## Table of density and mean nearest-neighbour distance for crystals that contain molybdenum

The density and mean nearest-neighbour distance below were calculated for 10 crystals that contain molybdenum with revPBE, using SIESTA 5.4.2.

```
crystal    structure  density (g/cm³)  mean nearest-neighbour distance (Å)
Hf2TiMo      Heusler             10.6                                 2.94
WMo2            Fmmm             12.9                                 2.75
MoSi2         P6_222              6.2                                 2.58
VCo2Ni2Mo         C2              8.8                                 2.54
W4MoN5            Cm             14.3                                 2.18
FeNiMo4B4       C2/m              8.6                                 2.09
MoSeO2        P4/mmm              4.6                                 2.07
WMoO6         P4/mmm              5.5                                 1.92
ZrMoO5            Pm              4.4                                 1.90
WMoO6           Amm2              5.3                                 1.80
```

On the whole, the density is higher where the mean nearest-neighbour distance is larger. One exception is Hf2TiMo compared with W4MoN5: a larger mean nearest-neighbour distance (2.94 Å against 2.18 Å), but a lower density (10.6 g/cm³ against 14.3 g/cm³). The largest mean nearest-neighbour distance belongs to Hf2TiMo at 2.94 Å, the smallest mean nearest-neighbour distance to WMoO6 (Amm2) at 1.80 Å. Similar mean nearest-neighbour distance does not mean similar density: FeNiMo4B4 and MoSeO2 have 2.09 Å and 2.07 Å, but 8.6 g/cm³ and 4.6 g/cm³.